**A table of elastic constant C12, Young's modulus, longitudinal speed of sound and transverse speed of sound for crystals of four elements**

We report the elastic constant C12, Young's modulus, longitudinal speed of sound and transverse speed of sound of 16 crystals of four elements, calculated at the MACE-MPA-0 level with MACE 0.3.16.

| crystal | C12 (GPa) | Young's modulus (GPa) | longitudinal speed of sound (km/s) | transverse speed of sound (km/s) |
|---|---|---|---|---|
| Cd3HgTe2S2 (P3m1) | 31.21 | 35.72 | 3.17 | 1.534 |
| InNiAuSn (P3m1) | 67.06 | 81.14 | 3.52 | 1.744 |
| La3PrCl4O4 (I4mm) | 43.01 | 79.38 | 4.52 | 2.359 |
| ScCrAu2O4 (P-3m1) | 80.10 | 124.14 | 4.71 | 2.322 |
| ZnIn2SiO6 (P-6m2) | 150.57 | 83.42 | 4.72 | 2.340 |
| HfWCN (P3m1) | 111.83 | 225.25 | 4.76 | 2.430 |
| Ta3Nb3As4C2 (P-3m1) | 114.94 | 132.43 | 4.85 | 2.171 |
| AlCoCuIr (F-43m) | 173.76 | 183.76 | 5.07 | 2.482 |
| AlGaB2As4 (P-42m) | 57.07 | 101.36 | 5.31 | 2.901 |
| AlGa3SbP3 (P3m1) | 45.35 | 88.25 | 5.31 | 2.911 |
| AlInCd2O5 (P6_3/mmc) | 95.92 | 92.78 | 5.35 | 2.358 |
| ScInCdO4 (R3m) | 119.47 | 96.17 | 5.57 | 2.497 |
| Nb2W3C2N3 (P-6m2) | 254.83 | 303.81 | 6.10 | 2.974 |
| Ti2Mo2CN (I-4m2) | 157.51 | 215.77 | 6.43 | 3.564 |
| KLaNb2O6 (P4/mmm) | 99.53 | 174.39 | 6.82 | 3.397 |
| TiNbVN3 (P3m1) | 161.83 | 320.97 | 7.99 | 4.298 |

The Young's modulus and the elastic constant C12 broadly rise together: where the Young's modulus is higher, the elastic constant C12 is mostly higher. Compare ScCrAu2O4 and ZnIn2SiO6: the Young's modulus is higher for ScCrAu2O4 (124.14 GPa against 83.42 GPa), while the elastic constant C12 of ScCrAu2O4 is lower (80.10 GPa against 150.57 GPa). At the two ends of the elastic constant C12 range sit Nb2W3C2N3, with 254.83 GPa, and Cd3HgTe2S2, with 31.21 GPa. The mean elastic constant C12 comes to 171.50 GPa across the 4 crystals that contain nitrogen, and to 89.83 GPa across the others.